## A table of electron affinity and ionisation energy for films that contain aluminium

For 8 films that contain aluminium I computed the electron affinity and ionisation energy with PBE0@PBE in GPAW 26.7.0. The table gives the results. I used structures that had been relaxed beforehand with PBEsol.

| crystal | crystal structure | film | electron affinity (eV) | ionisation energy (eV) |
|---|---|---|---|---|
| LiAlO2(11-20) | R-3m | 8.4 Å | 1.6 | 7.53 |
| AlBN2(100) | Pmn2_1 | 7.1 Å | 1.7 | 6.50 |
| AlGaB2N4(11-20) | P3m1 | 4.3 Å | 2.6 | 6.22 |
| AlGa2N3(11-20) | P3m1 | 9.5 Å | 3.1 | 6.99 |
| Al2SbAs(11-20) | P3m1 | 4.2 Å | 3.2 | 6.20 |
| GaAlAs2(010) | Pmc2_1 | 13.8 Å | 3.3 | 5.82 |
| InAlN2(110) | I-42d | 6.6 Å | 3.7 | 6.46 |
| AlBAs2(11-20) | R3m | 7.4 Å | 3.8 | 5.81 |

The largest electron affinity I found is that of AlBAs2(11-20) (3.8 eV). The smallest electron affinity is that of LiAlO2(11-20) (1.6 eV). Crystals with a larger electron affinity mostly have a lower ionisation energy. This does not hold for InAlN2(110) and Al2SbAs(11-20). With 3.7 eV against 3.2 eV, InAlN2(110) has the larger electron affinity, yet its ionisation energy is higher: 6.46 eV against 6.20 eV. Averaged over the 3 crystals that contain arsenic, the electron affinity is 3.4 eV, against 2.5 eV for the rest.